Calculations with PBEsol, carried out in the unnamed code, provided the lattice thermal conductivity at 300 K, minimum optical phonon frequency and elastic constant C11 of the 9 crystals of space group I-4 given in the table.

```
crystal,lattice thermal conductivity at 300 K (W/(m K)),min. optical phonon at Γ (cm⁻¹),C11 (GPa)
Al4GaAs5,39,98.3,117
Al4GaN5,95,245.7,322
Tl2CuAgTe4,3,33.0,54
ZnAu2GeTe4,1,23.8,71
GaCuHg2S4,2,37.0,93
ZnCu2GeSe4,7,60.1,94
HfGe2SnO8,6,123.2,390
HfTiGe2O8,5,141.2,434
ZrHfGe2O8,10,148.0,415
```

With 434 GPa, HfTiGe2O8 has the highest elastic constant C11 of all crystals in the table, whereas the elastic constant C11 of Tl2CuAgTe4 is lowest, at 54 GPa. In general, a higher minimum optical phonon frequency is accompanied by a higher elastic constant C11. An exception to this trend is Al4GaN5: its minimum optical phonon frequency is higher than that of HfTiGe2O8 (245.7 cm⁻¹ vs 141.2 cm⁻¹), yet its elastic constant C11 is lower (322 GPa vs 434 GPa). The mean elastic constant C11 amounts to 413 GPa for the 3 crystals that contain hafnium and to 125 GPa for all other crystals in the table.